# Computed surface energy, mean nearest-neighbour distance and ionisation energy of films with (001) faces

The values below were calculated, not measured. They cover surface energy, mean nearest-neighbour distance and ionisation energy for 13 films with (001) faces and were obtained with r2SCAN in VASP.

| crystal | crystal structure | film | surface energy (J/m²) | mean nearest-neighbour distance (Å) | ionisation energy (eV) |
|---|---|---|---|---|---|
| SnTe(001) | rock salt | 9.4 Å | 0.246 | 3.0713 | 4.3 |
| BaCl2(001) | Pnma | 4.7 Å | 0.214 | 3.0424 | 8.1 |
| SnSe(001) | rock salt | 6.0 Å | 0.084 | 2.6856 | 4.4 |
| Na3SbS4(001) | I-43m | 17.8 Å | 0.276 | 2.5610 | 6.5 |
| SnS2(001) | Fd-3m | 10.5 Å | 0.394 | 2.5251 | 6.2 |
| Ba2HfO4(001) | I4/mmm | 6.7 Å | 0.584 | 2.3038 | 3.8 |
| SrZrO3(001) | Pnma | 5.8 Å | 1.222 | 2.0888 | 5.6 |
| SnO2(001) | Fd-3m | 6.7 Å | 1.043 | 2.0642 | 6.5 |
| HfSnO4(001) | P2_1/m | 13.6 Å | 1.364 | 2.0527 | 6.9 |
| TaInO4(001) | P2/c | 10.3 Å | 1.527 | 1.9419 | 7.0 |
| Ta2CoO6(001) | P4_2/mnm | 18.0 Å | 2.416 | 1.9376 | 6.0 |
| MgTiO3(001) | C2/m | 12.7 Å | 0.707 | 1.9032 | 6.8 |
| ZnSi2SnO6(001) | C2/c | 5.1 Å | 0.690 | 1.6861 | 7.1 |

A tendency showed between surface energy and mean nearest-neighbour distance: as one rose, the other mostly fell. The comparison of HfSnO4(001) with ZnSi2SnO6(001) ran the other way. With 1.364 J/m² against 0.690 J/m², HfSnO4(001) had the higher surface energy, yet its mean nearest-neighbour distance of 2.0527 Å was larger than the 1.6861 Å of ZnSi2SnO6(001). The 8 crystals that contain oxygen had a mean surface energy of 1.194 J/m², the others one of 0.243 J/m².